Listed here are 12 crystals that contain scandium together with their formation energy, band gap, volume per atom and minimum optical phonon frequency, which were computed with PBE using VASP 6.6.1.

<table>
<tr><th>crystal</th><th>structure</th><th>formation energy (eV/atom)</th><th>band gap (eV)</th><th>volume per atom (Å³)</th><th>min. optical phonon at Γ (cm⁻¹)</th></tr>
<tr><td>ScTaSi2O8</td><td>I-4m2</td><td>-2.945</td><td>3.6</td><td>10.647</td><td>143.07</td></tr>
<tr><td>ScNbO4</td><td>P-4m2</td><td>-2.961</td><td>1.9</td><td>10.849</td><td>-147.50</td></tr>
<tr><td>Sc2SeO2</td><td>I4/mmm</td><td>-2.871</td><td>1.2</td><td>15.074</td><td>-29.37</td></tr>
<tr><td>Y2ScInN4</td><td>Cm</td><td>-1.230</td><td>1.0</td><td>13.571</td><td>102.24</td></tr>
<tr><td>Sc5In3N8</td><td>Pmm2</td><td>-1.044</td><td>0.9</td><td>12.107</td><td>100.09</td></tr>
<tr><td>Sc2GeSe4</td><td>I-4m2</td><td>-1.192</td><td>0.5</td><td>23.809</td><td>-25.38</td></tr>
<tr><td>Sc5InN6</td><td>Cmmm</td><td>-1.515</td><td>0.4</td><td>11.800</td><td>145.34</td></tr>
<tr><td>ScInAsN</td><td>P3m1</td><td>-0.567</td><td>0.2</td><td>20.878</td><td>83.05</td></tr>
<tr><td>ScVH2</td><td>Pmmm</td><td>-0.210</td><td>0.0</td><td>10.418</td><td>165.20</td></tr>
<tr><td>Sc2Si2B</td><td>I4/mmm</td><td>-0.081</td><td>0.0</td><td>18.326</td><td>-51.23</td></tr>
<tr><td>LiSc2Ga2</td><td>P4/mbm</td><td>-0.454</td><td>0.0</td><td>19.464</td><td>80.15</td></tr>
<tr><td>ScAlAu</td><td>half-Heusler</td><td>-0.604</td><td>0.0</td><td>21.204</td><td>172.41</td></tr>
</table>

There is a general tendency for the band gap to be smaller in crystals whose formation energy is higher. Sc5In3N8 and Sc5InN6 go against this: Sc5In3N8 has the higher formation energy of the two (-1.044 eV/atom against -1.515 eV/atom), yet its band gap is larger (0.9 eV against 0.4 eV).

Any phonon frequency below zero in this table is an imaginary one, and it follows that the structure in question is not stable in its present form.